Calculated values of density of states near the Fermi level and surface energy for 10 films with (110) faces that contain silicon are given below. All runs used PBEsol in GPAW.

| crystal | crystal structure | film | DOS within 0.2 eV of the Fermi level (states/eV per atom) | surface energy (J/m²) |
|---|---|---|---|---|
| BaCaSi4(110) | C222_1 | 19.5 Å | 0.27 | 0.76 |
| NiPtSi2(110) | P4mm | 9.2 Å | 0.23 | 0.92 |
| NiSi2(110) | fluorite | 9.5 Å | 0.32 | 1.36 |
| Si2C(110) | Imma | 3.8 Å | 0.46 | 1.43 |
| Si3C(110) | Imm2 | 16.1 Å | 0.17 | 1.51 |
| NiCuSi(110) | half-Heusler | 3.8 Å | 0.68 | 1.58 |
| Ti2ZnSi(110) | Pmmm | 4.5 Å | 1.17 | 1.81 |
| TaNiSi(110) | half-Heusler | 4.0 Å | 1.47 | 2.33 |
| WSi2(110) | I4/mmm | 4.6 Å | 0.71 | 2.49 |
| BeCo2Si(110) | Heusler | 3.8 Å | 0.93 | 3.11 |

In most cases, a crystal with a higher surface energy also showed a higher density of states near the Fermi level. Against this tendency, the density of states near the Fermi level of Si3C(110) (0.17 states/eV per atom) was lower than that of BaCaSi4(110) (0.27 states/eV per atom), even though Si3C(110) had the higher surface energy (1.51 J/m² against 0.76 J/m²).